I ran 9 films with (110) faces through GPAW at the HSE06@PBE level. The table gives their electron affinity, ionisation energy and band gap. The structures were relaxed first, with r2SCAN. These calculations used them as they were.

```
crystal        crystal structure              film  electron affinity (eV)  ionisation energy (eV)  band gap (eV)
TaAlO4(110)               I4_1md             9.2 Å                   4.142                    9.14           5.00
Cs2SnCl6(110)              Fm-3m             7.3 Å                   3.850                    8.18           4.33
BeS(110)             zinc blende            15.5 Å                   3.291                    7.08           3.79
MgSe(110)            zinc blende            16.8 Å                   3.190                    6.85           3.66
Na2PtH6(110)               Fm-3m             5.1 Å                   1.689                    6.84           5.15
GaAgSe2(110)               I-42d             4.2 Å                   3.489                    6.71           3.22
CdSe(110)            zinc blende            10.9 Å                   4.273                    6.22           1.95
AlAs(110)            zinc blende             4.0 Å                   3.399                    6.11           2.72
C(110)                   diamond  18.9 Å, H-capped                   0.809                    3.49           2.68
```

- The band gap ranges from 1.95 eV for CdSe(110) to 5.15 eV for Na2PtH6(110).
- If you sort by ionisation energy, the band gap mostly rises along with it. A higher ionisation energy tends to mean a larger band gap.
- Compare Cs2SnCl6(110) with Na2PtH6(110). Cs2SnCl6(110) has a higher ionisation energy (8.18 eV against 6.84 eV). Its band gap, though, is smaller: 4.33 eV against 5.15 eV.
- The 3 crystals that contain selenium have a mean band gap of 2.94 eV. The others average 3.95 eV.
- A similar ionisation energy doesn't mean a similar band gap. MgSe(110) has 6.85 eV and Na2PtH6(110) has 6.84 eV, yet their band gaps are 3.66 eV and 5.15 eV.